For this exercise I calculated the energy above the bulk, electron affinity, minimum direct gap and layer spacing of 6 sheets that contain iodine with LDA, running CP2K 2026.2, and collected the results in the table below.

```
crystal       form  energy above the bulk (J/m²)  electron affinity (eV)  minimum direct gap (eV)  layer spacing (Å)
Bi2PICl2  2 layers                          0.26                    4.27                      1.0            10.6337
LaIO      2 layers                          0.16                    3.08                      3.6             8.9556
SbI3      3 layers                          0.15                    4.20                      2.0             6.6693
BiI3      2 layers                          0.14                    4.18                      2.3             6.7135
YBiI6     2 layers                          0.13                    3.73                      2.9             6.7196
CdI2      2 layers                          0.12                    4.13                      2.4             6.7251
```

If I sort the table by minimum direct gap, the electron affinity values come out in exactly the opposite order, with no exception. Of all entries, Bi2PICl2 has the largest electron affinity, at 4.27 eV, and LaIO the smallest, at 3.08 eV.